For 12 crystals that contain oxygen, the table gives the net spin moments per atom that PBEsol+U calculations in VASP yield. A relaxation with PBE precedes these calculations and supplies the structures. The formula alone fixes the mean atomic mass, so this column does not depend on the calculations.

| crystal | mean atomic mass (u) | net moment per atom (μB) |
|---|---|---|
| Gd2AlGaO6 (R-3) | 50.72 | 1.40 |
| Nd2FeO4 (I4/mmm) | 58.33 | 1.29 |
| FeBO3 (R-3c) | 22.93 | 1.00 |
| MnFeAs2O6 (Cm) | 35.66 | 0.90 |
| BaCoSO (Cmcm) | 61.08 | 0.75 |
| VCrO4 (P-42_1m) | 27.82 | 0.50 |
| MnZn5O6 (Cm) | 39.82 | 0.42 |
| Zn5FeO6 (Cm) | 39.89 | 0.33 |
| Sc3GaCu2O8 (R-3m) | 32.83 | 0.14 |
| MnFeC2O6 (R-3) | 23.08 | 0.10 |
| YTiTa2O8 (C2) | 52.22 | 0.08 |
| VO (R-3m) | 33.47 | 0.00 |

We find no clear pattern between the net spin moment per atom and the mean atomic mass in these crystals. The smallest net spin moment per atom belongs to VO (0.00 μB), the largest net spin moment per atom to Gd2AlGaO6 (1.40 μB).